### Minimum direct gap, electron affinity and ionisation energy of single layers

For 17 single layers, the minimum direct gap, electron affinity and ionisation energy were calculated with LDA using Quantum ESPRESSO, and the results are given below. Prior to these calculations, all structures were relaxed with PBEsol.

```
crystal,minimum direct gap (eV),electron affinity (eV),ionisation energy (eV)
ZnPbCl6,1.689,6.434,8.12
GeSnSe2S2,0.552,5.887,6.22
WMoO4,1.752,5.689,6.86
TiS3,0.187,5.394,5.58
ZnGeCl6,2.533,5.307,7.84
PbPSe3,1.678,4.384,5.79
PbPTe3,1.105,4.290,5.29
PbPS3,2.175,4.187,6.23
W2MoS6,1.849,4.167,6.02
WMoSe4,1.544,3.940,5.48
W2MoTe6,1.173,3.844,5.02
W2MoSe6,1.605,3.839,5.44
SnSe,0.644,3.715,4.40
Sn2SeS,1.022,3.611,4.57
Ge2SeS,1.070,3.585,4.63
GeS,1.345,3.539,4.76
PbS,1.506,3.138,4.64
```

At the upper end of the range of electron affinity lies ZnPbCl6 with 6.434 eV. At the lower end lies PbS with 3.138 eV. For most crystals in the table, a higher ionisation energy is accompanied by a larger electron affinity. An exception to this tendency is PbPS3: its ionisation energy is higher than that of TiS3 (6.23 eV against 5.58 eV), yet its electron affinity is smaller (4.187 eV against 5.394 eV). Although the ionisation energy is almost equal for GeSnSe2S2 and PbPS3, at 6.22 eV and 6.23 eV, the electron affinity differs markedly: 5.887 eV for GeSnSe2S2 against 4.187 eV for PbPS3.